The table below lists the volume per atom and density of 12 crystals of space group Cmme, as calculated with r2SCAN in the unnamed code.

| crystal | volume per atom (Å³) | density (g/cm³) |
|---|---|---|
| Na4TiP2O9 | 12.9 | 2.792 |
| Al2CuIr | 13.3 | 9.678 |
| Li3InO2 | 14.0 | 3.311 |
| VMoGe4 | 14.8 | 8.194 |
| InCu3O2 | 15.1 | 6.184 |
| Al4CuAg | 15.9 | 4.849 |
| Al4CuAu | 15.9 | 6.393 |
| NbRe | 16.2 | 14.268 |
| InAg3O2 | 18.5 | 7.035 |
| InAu3O2 | 19.0 | 10.772 |
| LiMg | 20.7 | 1.256 |
| InSn | 27.0 | 7.185 |

The volume per atom is largest for InSn, which reaches 27.0 Å³, and smallest for Na4TiP2O9, which has 12.9 Å³. No consistent connection between the density and the volume per atom can be discerned in these data.

In what follows we use the fact that density is the mean atomic mass divided by the volume per atom. The mass is taken in u and the volume in Å³, and the quotient times 1.6605 is the density in g/cm³. The series InCu3O2 15.1 Å³, InAg3O2 18.5 Å³, InAu3O2 19.0 Å³ differs only in one element, taken from successive rows of the same group. Along it, the volume per atom increases throughout.